### Computed mean nearest-neighbour distance and work function of selected films with (0001) faces

The following values of the mean nearest-neighbour distance and work function refer to 8 films with (0001) faces and were obtained from PBEsol calculations performed with Quantum ESPRESSO 7.5.

```
crystal        crystal structure                    film  mean nearest-neighbour distance (Å)  work function (eV)
InCu3O2(0001)               R-3m                   9.8 Å                                1.917                 4.6
Zr3CN(0001)                    –  10 Å, C at the surface                                2.188                 4.6
VSi2(0001)                P6_422                   8.4 Å                                2.462                 4.2
Fe3Sn(0001)             P6_3/mmc                   6.4 Å                                2.493                 4.7
Ru(0001)                     hcp                  10.6 Å                                2.586                 5.1
PtIr3(0001)             P6_3/mmc                   4.5 Å                                2.649                 5.6
Pd(0001)                     hcp                   9.1 Å                                2.725                 5.4
Ge(0001)                     hcp                   5.0 Å                                2.793                 4.1
```

The largest mean nearest-neighbour distance in the table belongs to Ge(0001) (2.793 Å), the smallest to InCu3O2(0001) (1.917 Å). The values of the work function and of the mean nearest-neighbour distance appear largely unrelated in the present selection.